This entry collects 16 crystals that contain oxygen. For each one I list the longitudinal speed of sound, Poisson's ratio, mean nearest-neighbour distance and shear modulus, calculated in LAMMPS at the rigid-ion Morse level.

| crystal | longitudinal speed of sound (km/s) | Poisson's ratio | mean nearest-neighbour distance (Å) | shear modulus (GPa) |
|---|---|---|---|---|
| Si2GeO6 (C2) | 4.8 | 0.084 | 1.6099 | 32.11 |
| SrO (NiAs type) | 5.0 | 0.279 | 2.5849 | 38.08 |
| SrO (rock salt) | 5.1 | 0.269 | 2.5726 | 41.56 |
| Nd2TiZnO6 (P4/mmm) | 6.3 | 0.262 | 2.0636 | 84.65 |
| Mg3ZnO4 (P3m1) | 7.0 | 0.382 | 1.9768 | 32.88 |
| Mg2TiSn3O10 (Cm) | 7.0 | 0.296 | 1.9649 | 72.32 |
| MgGeSnO5 (Amm2) | 7.3 | 0.307 | 1.9099 | 76.22 |
| Mg4ZrGeO8 (C2/m) | 7.6 | 0.312 | 1.9582 | 64.65 |
| Sr2SiGeO6 (Fm-3m) | 7.6 | 0.305 | 2.0331 | 93.08 |
| MgZnO2 (P4/nmm) | 7.7 | 0.251 | 2.0857 | 106.51 |
| SiSn3O8 (P2/m) | 7.7 | 0.287 | 1.9401 | 115.02 |
| Ti2Sn3O10 (P4_2/mnm) | 8.0 | 0.264 | 1.9836 | 122.67 |
| TiSnO4 (P-42_1m) | 8.2 | 0.260 | 1.9810 | 125.55 |
| SiGeSn2O8 (Cmmm) | 8.3 | 0.281 | 1.8721 | 130.40 |
| TiO2 (I4_1/amd) | 8.7 | 0.315 | 1.9195 | 80.16 |
| ScAl3O6 (R3) | 10.0 | 0.305 | 1.8483 | 111.82 |

As a rough rule, a higher longitudinal speed of sound comes with a higher shear modulus in these crystals. Compare TiO2 and SiSn3O8. The longitudinal speed of sound of TiO2 is higher (8.7 km/s against 7.7 km/s), and still its shear modulus is lower (80.16 GPa against 115.02 GPa). Mg4ZrGeO8 and Nd2TiZnO6 also go against the trend. Mg4ZrGeO8 has the higher longitudinal speed of sound of the two (7.6 km/s against 6.3 km/s), but its shear modulus is lower than that of Nd2TiZnO6 (64.65 GPa against 84.65 GPa). I get the lowest shear modulus for Si2GeO6 (32.11 GPa) and the highest shear modulus for SiGeSn2O8 (130.40 GPa).